For 11 crystals that contain gallium, band gaps were calculated with r2SCAN+rVV10 in VASP 6.6.1 and are given in the table. These calculations used structures relaxed previously with r2SCAN. The mean atomic mass was not calculated but followed from the formula.

| crystal | structure | mean atomic mass (u) | band gap (eV) |
|---|---|---|---|
| GaHO2 | P2_13 | 25.7 | 3.414 |
| Al5GaAs6 | Pmm2 | 54.5 | 1.721 |
| AlGa2As3 | P3m1 | 65.2 | 1.229 |
| Sc5GaN6 | C2/m | 31.5 | 0.639 |
| Al2Ga2Sb3As | Pm | 79.2 | 0.496 |
| AlGa3As3N | Pmm2 | 59.4 | 0.251 |
| GaInSbN | Pmm2 | 80.1 | 0.000 |
| Ga2SbP | P3m1 | 73.0 | 0.000 |
| YScGa2N4 | Cmmm | 41.2 | 0.000 |
| Ga2In2Sb3As | Pm | 101.2 | 0.000 |
| YGa3Te4 | I422 | 101.1 | 0.000 |

Where the mean atomic mass was higher, the band gap was mostly smaller. Against this tendency, Al2Ga2Sb3As had a higher mean atomic mass than YScGa2N4 (79.2 u and 41.2 u) but a larger band gap (0.496 eV and 0.000 eV).

Whether every crystal listed here can actually be made was not established by these calculations. Some are known only as calculated structures.